Cadmium-doped crystals: change in volume per atom, maximum gap near the Fermi level and distance to the site's neighbours

For 10 cadmium-doped crystals, the table gives the change in volume per atom, maximum gap near the Fermi level and distance to the site's neighbours obtained from LDA calculations in CP2K 2026.2.

```
crystal,crystal structure,defect,change in volume (%),max. gap near the Fermi level (eV),mean distance to neighbours (Å)
HgCN2,P2_1/c,"Cd-doped, cell of 32 atoms",-1.88,1.76,2.220
CaF2,fluorite,"Cd-doped, cell of 48 atoms",-0.06,6.13,2.324
GaInN2,R3m,"Cd-doped, cell of 28 atoms",-0.04,0.25,2.171
AlSb,zinc blende,"Cd-doped, cell of 54 atoms",0.47,1.08,2.730
AlAs,zinc blende,"Cd-doped, cell of 32 atoms",1.11,1.39,2.572
GaP,zinc blende,"Cd-doped, cell of 32 atoms",1.16,1.40,2.468
ZnGeP2,I-42d,"Cd-doped, cell of 40 atoms",1.22,1.11,2.477
ZnCu2GeS4,I-42m,"Cd-doped, cell of 40 atoms",1.35,0.48,2.492
Zn2TeSe,P-4m2,"Cd-doped, cell of 32 atoms",1.38,0.85,2.676
ZnTe,P6_422,"Cd-doped, cell of 24 atoms",1.67,0.50,2.789
```

Taken over the whole table, a larger change in volume per atom is mostly found together with a larger distance to the site's neighbours. Compare Cd-doped AlSb and Cd-doped ZnGeP2. Although the distance to the site's neighbours of Cd-doped AlSb is larger (2.730 Å against 2.477 Å), its change in volume per atom (0.47 %) is smaller than the 1.22 % of Cd-doped ZnGeP2. The largest distance to the site's neighbours in the table belongs to Cd-doped ZnTe (2.789 Å), the smallest to Cd-doped GaInN2 (2.171 Å).